# Exercise: net spin moment per atom and density of states near the Fermi level for a set of crystals of four elements

Consider the following 10 crystals of four elements. Their net spin moment per atom and density of states near the Fermi level were calculated using CP2K at the PBEsol level, and the results are given in the table. The mean atomic mass listed here is fixed by the formula and is not part of the computed data.

<table>
<tr><th>crystal</th><th>structure</th><th>mean atomic mass (u)</th><th>net moment per atom (μB)</th><th>DOS within 0.2 eV of the Fermi level (states/eV per atom)</th></tr>
<tr><td>MnFeCo2Ni4</td><td>Pmm2</td><td>58</td><td>1.43</td><td>0.902</td></tr>
<tr><td>CdFePtPb</td><td>P4mm</td><td>143</td><td>0.70</td><td>0.913</td></tr>
<tr><td>KVTeO</td><td>Pmm2</td><td>58</td><td>0.60</td><td>0.294</td></tr>
<tr><td>CrMo2CN2</td><td>Imm2</td><td>47</td><td>0.40</td><td>0.516</td></tr>
<tr><td>LaV2BiO6</td><td>R32</td><td>55</td><td>0.39</td><td>0.605</td></tr>
<tr><td>Ca2MgOsO6</td><td>Fm-3m</td><td>39</td><td>0.17</td><td>0.387</td></tr>
<tr><td>Cs2TiInH6</td><td>Fm-3m</td><td>43</td><td>0.10</td><td>0.635</td></tr>
<tr><td>Ba2VPN4</td><td>P4mm</td><td>52</td><td>0.10</td><td>0.243</td></tr>
<tr><td>Al3CoNiCu</td><td>P4mm</td><td>44</td><td>0.06</td><td>0.309</td></tr>
<tr><td>Al5CoNi3Cu</td><td>P4mm</td><td>43</td><td>0.04</td><td>0.397</td></tr>
</table>

No crystal in the table exceeds the net spin moment per atom of MnFeCo2Ni4, which is 1.43 μB, and none falls below that of Al5CoNi3Cu, which is 0.04 μB. The net spin moment per atom and the mean atomic mass broadly rise together: the crystals with a larger net spin moment per atom are, for the most part, those with a higher mean atomic mass. Compare Ca2MgOsO6 with Al3CoNiCu. The net spin moment per atom of Ca2MgOsO6 is larger (0.17 μB against 0.06 μB), while its mean atomic mass is lower (39 u against 44 u).